### Crystals of four elements compared by band gap, effective electron mass and effective hole mass

I ran PBE calculations in GPAW 26.7.0 for 13 crystals of four elements, and the table collects the resulting band gap, effective electron mass and effective hole mass. I used crystal structures that had already been relaxed with PBEsol. No calculation lies behind the mean atomic mass. The formula fixes it.

<table>
<tr><th>crystal</th><th>structure</th><th>mean atomic mass (u)</th><th>band gap (eV)</th><th>electron mass (mₑ)</th><th>hole mass (mₑ)</th></tr>
<tr><td>GePbTeSe</td><td>R3m</td><td>121.6</td><td>0.4</td><td>0.148</td><td>0.1</td></tr>
<tr><td>Mg2ZnHgTe4</td><td>Cm</td><td>103.1</td><td>1.0</td><td>0.097</td><td>0.3</td></tr>
<tr><td>HfAg4Se2S2</td><td>P-42_1m</td><td>92.4</td><td>1.0</td><td>0.275</td><td>1.9</td></tr>
<tr><td>Ba3ZrPb2O9</td><td>P-3m1</td><td>70.8</td><td>1.1</td><td>0.224</td><td>1.2</td></tr>
<tr><td>Ba2ZrSnO6</td><td>P4/mmm</td><td>58.1</td><td>2.4</td><td>0.317</td><td>1.2</td></tr>
<tr><td>AlGa3In2P6</td><td>Cm</td><td>54.3</td><td>1.4</td><td>0.138</td><td>0.2</td></tr>
<tr><td>Lu2AlGaO6</td><td>C2/m</td><td>54.3</td><td>3.6</td><td>0.385</td><td>2.2</td></tr>
<tr><td>HfZn2SiO6</td><td>R3</td><td>43.3</td><td>3.5</td><td>0.365</td><td>2.9</td></tr>
<tr><td>AlGaIn2O6</td><td>P-6m2</td><td>42.2</td><td>1.9</td><td>0.238</td><td>1.8</td></tr>
<tr><td>AlGa6InO12</td><td>P1</td><td>37.6</td><td>2.2</td><td>0.243</td><td>3.6</td></tr>
<tr><td>Ti2GeSnO8</td><td>P-1</td><td>34.6</td><td>1.5</td><td>1.056</td><td>2.0</td></tr>
<tr><td>Y2AsPO8</td><td>I-4m2</td><td>34.3</td><td>4.4</td><td>0.672</td><td>3.5</td></tr>
<tr><td>ScInB2N4</td><td>P3m1</td><td>29.7</td><td>1.3</td><td>0.391</td><td>0.8</td></tr>
</table>

- Of all the crystals in the table, Ti2GeSnO8 has the largest effective electron mass, 1.056 mₑ. The smallest effective electron mass, 0.097 mₑ, belongs to Mg2ZnHgTe4.
- As a rule of thumb, the effective electron mass and the mean atomic mass pull in opposite directions here: where the effective electron mass is larger, the mean atomic mass tends to be lower.
- HfAg4Se2S2 and AlGa3In2P6 break the pattern. With 0.275 mₑ, HfAg4Se2S2 has the larger effective electron mass (against 0.138 mₑ for AlGa3In2P6), while its mean atomic mass of 92.4 u is higher than the 54.3 u of AlGa3In2P6.
- On average, the effective electron mass is 0.438 mₑ for the 8 crystals that contain oxygen and 0.210 mₑ for the rest.

A calculation of this kind cannot settle whether every crystal here can be made, and a few of them exist only on paper.